Listed are 14 films with (11-20) faces that contain sulfur with their mean nearest-neighbour distance and ionisation energy, as calculated by r2SCAN in VASP.

\begin{tabular}{lrrrr}
\hline
crystal & crystal structure & film & mean nearest-neighbour distance (Å) & ionisation energy (eV) \\
\hline
MgCdS2(11-20) & R-3m & 11.4 Å & 2.529 & 5.3 \\
BaS(11-20) & NiAs type & 8.7 Å & 3.050 & 4.3 \\
MgZn4S5(11-20) & R3m & 3.9 Å & 2.257 & 6.5 \\
Mg3Se2S(11-20) & P3m1 & 8.3 Å & 2.450 & 6.5 \\
NaYbS2(11-20) & R-3m & 5.8 Å & 2.639 & 4.8 \\
MgCdSeS(11-20) & P3m1 & 4.2 Å & 2.430 & 6.6 \\
SnPb4Te3S2(11-20) & R-3m & 4.4 Å & 2.854 & 4.9 \\
CdHgSeS(11-20) & P3m1 & 6.4 Å & 2.511 & 6.1 \\
CdZnS2(11-20) & P3m1 & 7.9 Å & 2.339 & 6.4 \\
CdPbTeS(11-20) & R3m & 4.2 Å & 2.627 & 5.3 \\
SnPb4TeS4(11-20) & R3m & 8.5 Å & 2.745 & 4.5 \\
ZnHgS2(11-20) & R3m & 4.0 Å & 2.313 & 6.1 \\
MgHg2S3(11-20) & P3m1 & 4.1 Å & 2.420 & 6.1 \\
Mg3HgSe2S2(11-20) & P3m1 & 10.4 Å & 2.467 & 6.1 \\
\hline
\end{tabular}

Crystals with a higher ionisation energy tend to have a smaller mean nearest-neighbour distance, though not without exceptions. One departure from this is found for Mg3Se2S(11-20) compared with ZnHgS2(11-20). The ionisation energy is higher for Mg3Se2S(11-20) (6.5 eV against 6.1 eV), but the mean nearest-neighbour distance is larger (2.450 Å against 2.313 Å). At the ends of the range of the mean nearest-neighbour distance stand BaS(11-20) (3.050 Å) and MgZn4S5(11-20) (2.257 Å).